# Calculated density of states near the Fermi level and mean nearest-neighbour distance of films with (110) faces

Below are the calculated density of states near the Fermi level and mean nearest-neighbour distance of 10 films with (110) faces. All values were obtained with PBE in GPAW.

| crystal | crystal structure | film | DOS within 0.2 eV of the Fermi level (states/eV per atom) | mean nearest-neighbour distance (Å) |
|---|---|---|---|---|
| CoN(110) | zinc blende | 9.0 Å | 0.6 | 1.8017 |
| ZrTaC2(110) | P4/mmm | 9.2 Å | 0.2 | 2.2138 |
| HfGa2Co3(110) | – | 12 Å, Hf at the surface | 0.6 | 2.4776 |
| AlNi(110) | – | 14 Å, Al at the surface | 0.5 | 2.4793 |
| TiTaV3(110) | – | 8 Å, Ti at the surface | 1.5 | 2.5327 |
| Fe2Ru5(110) | – | 9 Å, Fe at the surface | 1.4 | 2.5556 |
| ZnCu(110) | CsCl type | 8.4 Å | 0.4 | 2.5808 |
| VAl(110) | P4/mmm | 3.8 Å | 0.8 | 2.5977 |
| AlGaAu(110) | half-Heusler | 8.6 Å | 0.4 | 2.6486 |
| In(110) | bcc | 16.2 Å | 0.5 | 3.2850 |

The mean nearest-neighbour distance ranges from 1.8017 Å for CoN(110) to 3.2850 Å for In(110). In these data, the density of states near the Fermi level gives no clear indication of the mean nearest-neighbour distance.